# Computed values: formation energy, density of states near the Fermi level and mean nearest-neighbour distance of crystals that contain nickel

This table holds calculated formation energy, density of states near the Fermi level and mean nearest-neighbour distance for 13 crystals that contain nickel. The method was GAM, run in VASP 6.6.1.

| crystal | formation energy (eV/atom) | DOS within 0.2 eV of the Fermi level (states/eV per atom) | mean nearest-neighbour distance (Å) |
|---|---|---|---|
| Sr2NiCuSb2 (P-6m2) | -0.3208 | 0.659 | 2.8900 |
| Zr6In2Ni (P-62m) | -0.2223 | 1.240 | 2.8815 |
| Zr6NiSn2 (P-62m) | -0.4332 | 0.828 | 2.8563 |
| Zr6Ga2Ni (P-62m) | -0.4254 | 1.142 | 2.8093 |
| NiPt2Sn (P4/mmm) | -0.4811 | 0.456 | 2.8005 |
| Sr2NiCuP2 (P-6m2) | -0.4442 | 0.413 | 2.6112 |
| InNi6Sn (P-6m2) | -0.2370 | 1.083 | 2.5827 |
| Al2NiRh (Heusler) | -0.8114 | 0.628 | 2.5610 |
| TaAl3Ni2 (P4/mmm) | -0.5304 | 0.388 | 2.5522 |
| NbAl3Ni2 (P4/mmm) | -0.5647 | 0.405 | 2.5510 |
| Al3Ni2Pt (P4/mmm) | -0.7140 | 0.394 | 2.5340 |
| Al2CoNi (Heusler) | -0.5554 | 0.536 | 2.4892 |
| NiSi2 (fluorite) | -0.5075 | 0.287 | 2.3061 |

Zr6In2Ni has the highest density of states near the Fermi level in the table, at 1.240 states/eV per atom. NiSi2 has the lowest, at 0.287 states/eV per atom. In most pairs of crystals, the one with the larger mean nearest-neighbour distance also has the higher density of states near the Fermi level. Sr2NiCuSb2 is an exception. Its mean nearest-neighbour distance is larger than that of Zr6Ga2Ni, 2.8900 Å against 2.8093 Å. Yet its density of states near the Fermi level is lower, 0.659 states/eV per atom against 1.142 states/eV per atom.